The following table holds calculated values of the mean nearest-neighbour distance and density of states near the Fermi level for 11 crystals of three elements. The calculations were done with rSCAN in VASP 6.6.1. The mean atomic mass is listed for reference. It follows from the formula and is not a result of the calculations.

\begin{tabular}{lrrrr}
\hline
crystal & structure & mean atomic mass (u) & mean nearest-neighbour distance (Å) & DOS within 0.2 eV of the Fermi level (states/eV per atom) \\
\hline
Cd2TeSe & Amm2 & 107.8 & 2.746 & 0.1 \\
Ge5Sn4Pb & R3m & 104.5 & 2.622 & 0.1 \\
VPtSi & half-Heusler & 91.4 & 2.508 & 0.7 \\
WMoN2 & P6\_3/mmc & 77.0 & 2.164 & 0.3 \\
WMoN2 & Pmc2\_1 & 77.0 & 2.156 & 0.4 \\
NiRuGe2 & P2\_1/m & 76.3 & 2.403 & 0.3 \\
TiWN2 & P-6m2 & 64.9 & 2.150 & 0.2 \\
RuSbO3 & P4mm & 54.2 & 2.036 & 0.4 \\
LiRh2Si2 & P4/mbm & 53.8 & 2.495 & 0.2 \\
LiPtF6 & R-3 & 39.5 & 1.914 & 0.9 \\
B2AsN & R3m & 27.6 & 1.719 & 0.0 \\
\hline
\end{tabular}

The largest mean nearest-neighbour distance in the table is found for Cd2TeSe (2.746 Å), and the smallest for B2AsN (1.719 Å). Where the mean atomic mass is higher, the mean nearest-neighbour distance is mostly larger too.

An exception is seen with WMoN2 (Pmc2_1) and LiRh2Si2: WMoN2 (Pmc2_1) has the higher mean atomic mass (77.0 u against 53.8 u), yet its mean nearest-neighbour distance (2.156 Å) is smaller than that of LiRh2Si2 (2.495 Å). RuSbO3 and LiRh2Si2 have nearly the same mean atomic mass (54.2 u and 53.8 u), but clearly different mean nearest-neighbour distances: 2.036 Å and 2.495 Å.